**Crystals that contain lithium: maximum atomic spin moments**

This table holds the maximum atomic spin moments of 6 crystals that contain lithium. The numbers come from WC calculations run in FLEUR. The crystal structures were relaxed beforehand with another method, PBEsol. The mean atomic mass is not a calculated result. It follows from the formula.

```
crystal     structure  mean atomic mass (u)  max. spin moment of an atom (μB)
Li2FeO2         P-3m1                    20                             3.527
Li4ZnFeO4       P-3m1                    21                             3.526
Li4Fe3NiO8       R-3m                    24                             1.295
LiV2O4         spinel                    25                             1.030
Li4NiRu3O8       R-3m                    32                             1.578
Li3GdAg4        Im-3m                    76                             6.987
```

The maximum atomic spin moment does not tell you much about the mean atomic mass here. We see no clear trend. The maximum atomic spin moment spans from 1.030 μB for LiV2O4 to 6.987 μB for Li3GdAg4.